We calculated the densities of states near the Fermi level for 10 crystals of two elements with LDA in SIESTA 5.4.2, and the results are listed below. One column is different from the rest: the mean atomic mass follows from the formula and is not a calculated result.

| crystal | DOS within 0.2 eV of the Fermi level (states/eV per atom) | mean atomic mass (u) |
|---|---|---|
| Pt9Re (P-6m2) | 1.5 | 194.19 |
| Co2Ru (Amm2) | 1.4 | 72.98 |
| CaNi5 (P6/mmm) | 1.3 | 55.59 |
| Ti3Sn (P6_3/mmc) | 1.0 | 65.58 |
| FeSi (NiAs type) | 0.9 | 41.97 |
| Ru5Re3 (Pmm2) | 0.7 | 133.00 |
| Ti2Sn (P6_3/mmc) | 0.6 | 71.48 |
| NbMo (Imm2) | 0.6 | 94.43 |
| Mg3Bi (Cu3Au type) | 0.4 | 70.47 |
| Au3Pd (Cu3Au type) | 0.3 | 174.33 |

The density of states near the Fermi level runs from 0.3 states/eV per atom for Au3Pd up to 1.5 states/eV per atom for Pt9Re. If you compare the density of states near the Fermi level with the mean atomic mass, no clear pattern shows up in this table.